For 7 point defects in crystals that contain scandium, the distance to the site's neighbours, maximum atomic spin moment, change in volume per atom and gap between filled and empty levels were computed with PBE, using VASP 6.6.1. The results are given in the table.

| crystal | crystal structure | defect | mean distance to neighbours (Å) | max. spin moment of an atom (μB) | change in volume (%) | gap between filled and empty levels (eV) |
|---|---|---|---|---|---|---|
| Y3ScO6 | R3 | Cd-doped, cell of 30 atoms | 2.372 | 0.12 | 0.20 | 0.000 |
| ScAlIn2N4 | P-42m | Hg-doped, cell of 32 atoms | 2.331 | 0.10 | 3.22 | 0.000 |
| ScAlO3 | R3c | 12.5% Pb | 2.299 | 0.26 | 6.66 | 0.205 |
| ScAl4InN6 | Cm | 8.33% Cd | 2.212 | 0.26 | 2.72 | 0.088 |
| YScGa4N6 | Cm | 8.33% C | 2.199 | 0.30 | 0.94 | 0.236 |
| ScAl2InO6 | R3 | Zn-doped, cell of 40 atoms | 2.149 | 0.11 | -0.36 | 0.000 |
| ScAlN2 | Cm | Mg-doped, cell of 24 atoms | 2.096 | 0.26 | -0.55 | 0.040 |

The gap between filled and empty levels and the maximum atomic spin moment tend to go together in this table: a larger gap between filled and empty levels usually comes with a larger maximum atomic spin moment. If we separate out the 3 crystals that contain indium, their mean gap between filled and empty levels comes to 0.029 eV, against 0.120 eV for the rest.